Densities of states near the Fermi level for a set of crystals that contain sulfur

The table covers 11 crystals that contain sulfur. Their densities of states near the Fermi level were not measured but calculated, using LDA as implemented in GPAW. The structures used here had first been relaxed with PBE+D3(BJ). The mean atomic mass was worked out from the formula and was not part of the computed results.

| crystal | structure | mean atomic mass (u) | DOS within 0.2 eV of the Fermi level (states/eV per atom) |
|---|---|---|---|
| CuC2S2N2 | P-1 | 26 | 0.25 |
| CuS2 | Pnnm | 43 | 0.41 |
| GeSeS | P3m1 | 61 | 0.21 |
| ZrHfNbS6 | P3m1 | 62 | 0.29 |
| NbSeS | P-3m1 | 68 | 0.89 |
| Sn2SeS3 | P3m1 | 69 | 0.40 |
| Ge2TeSeS2 | P3m1 | 69 | 0.42 |
| Ta2WS6 | Cm | 82 | 0.54 |
| HfReSe2S2 | P3m1 | 98 | 0.52 |
| NbWTe2S2 | P-6m2 | 99 | 0.66 |
| TaWSe3S | P3m1 | 106 | 0.45 |

The density of states near the Fermi level was highest for NbSeS and lowest for GeSeS, with values of 0.89 states/eV per atom and 0.21 states/eV per atom. A higher density of states near the Fermi level tended to go with a higher mean atomic mass in this table. NbSeS and TaWSe3S did not fit this. The density of states near the Fermi level of NbSeS was higher (0.89 states/eV per atom against 0.45 states/eV per atom), but its mean atomic mass, 68 u, was lower than the 106 u of TaWSe3S. The mean density of states near the Fermi level was 0.61 states/eV per atom for the 3 crystals that contain niobium and 0.40 states/eV per atom for the rest.